# Progress table: mean nearest-neighbour distance and density of crystals of three elements

The table below lists the mean nearest-neighbour distance and density I have calculated so far for 10 crystals of three elements, using PET-OMat-S in UPET.

| crystal | mean nearest-neighbour distance (Å) | density (g/cm³) |
|---|---|---|
| FeAsO4 (Cmcm) | 1.76 | 4.42 |
| Si4GeC5 (I-4) | 1.90 | 3.77 |
| WGeO4 (P4/mmm) | 2.14 | 8.74 |
| Co5Ni4Pd (P3m1) | 2.47 | 9.29 |
| LaNi2As2 (P4/nmm) | 2.57 | 7.83 |
| ZrAgSi2 (P4/nmm) | 2.72 | 6.20 |
| TaWMo (I4mm) | 2.76 | 15.33 |
| K2NaCl3 (I4/mmm) | 2.98 | 1.93 |
| RbBiSe2 (R-3m) | 3.12 | 5.68 |
| La2ZnAu (P4/mmm) | 3.26 | 8.36 |

I find the largest mean nearest-neighbour distance for La2ZnAu, at 3.26 Å, and the smallest mean nearest-neighbour distance for FeAsO4, at 1.76 Å. In this table, the density and the mean nearest-neighbour distance show no clear connection.